## Work function and density of states near the Fermi level for films with (110) faces

I calculated the work function and density of states near the Fermi level for 9 films with (110) faces with PBEsol, using GPAW, and list the results below. I took the structures from an earlier relaxation at the PBE level.

```
crystal      crystal structure                    film  work function (eV)  DOS within 0.2 eV of the Fermi level (states/eV per atom)
CoCu2(110)            fluorite                   5.9 Å               4.125                                                       1.55
FeCo(110)            CsCl type                   6.0 Å               4.052                                                       0.83
MoN(110)                I4/mmm                   6.0 Å               3.845                                                       0.28
Li3Mg2(110)                  –  9 Å, Li at the surface               3.188                                                       0.52
CuW(110)                P4/mmm                  11.2 Å               4.484                                                       0.83
ScAg(110)            CsCl type                  12.2 Å               3.689                                                       1.01
TiH2(110)             fluorite                  14.1 Å               3.232                                                       0.55
Mo(110)                    bcc                  11.2 Å               4.609                                                       0.84
ZnNi(110)                    –  8 Å, Zn at the surface               4.610                                                       0.48
```

Sorting by work function does not bring the density of states near the Fermi level into any clear order.